The surface energy and mean nearest-neighbour distance shown below for 14 films with (001) faces were calculated with MEAM, with every run done in LAMMPS 22 Jul 2025.

\begin{tabular}{lrrrr}
\hline
crystal & crystal structure & film & surface energy (J/m²) & mean nearest-neighbour distance (Å) \\
\hline
CoPt(001) & P2/m & 19.4 Å & 1.97 & 2.62 \\
Ni2Pt(001) & Immm & 11.6 Å & 1.71 & 2.51 \\
Al6Co(001) & C2/m & 6.3 Å & 0.99 & 2.62 \\
Fe3Ni2(001) & Immm & 20.0 Å & 2.19 & 2.48 \\
NbC(001) & rock salt & 11.1 Å & 2.47 & 2.23 \\
Ni3Pd2(001) & C2/m & 5.5 Å & 1.72 & 2.47 \\
Co2Pd(001) & Immm & 15.8 Å & 2.11 & 2.56 \\
Cu4Pt(001) & Immm & 19.7 Å & 1.37 & 2.54 \\
MnFe2Co2(001) & C2/m & 4.5 Å & 2.15 & 2.36 \\
W(001) & bcc & 9.5 Å & 3.87 & 2.72 \\
VPt2(001) & Immm & 12.6 Å & 2.91 & 2.69 \\
Ag(001) & fcc & 10.1 Å & 0.97 & 2.84 \\
Y(001) & fcc & 14.9 Å & 1.75 & 3.53 \\
Cu(001) & fcc & 8.9 Å & 1.37 & 2.52 \\
\hline
\end{tabular}

At the two ends of the mean nearest-neighbour distance range stand Y(001), at the top with 3.53 Å, and NbC(001), at the bottom with 2.23 Å. Set against the surface energy, the mean nearest-neighbour distance of these crystals shows no evident trend. Compare Ni3Pd2(001) (surface energy 1.72 J/m², mean nearest-neighbour distance 2.47 Å) with Y(001) (surface energy 1.75 J/m², mean nearest-neighbour distance 3.53 Å). The surface energy nearly agrees, while the mean nearest-neighbour distance does not.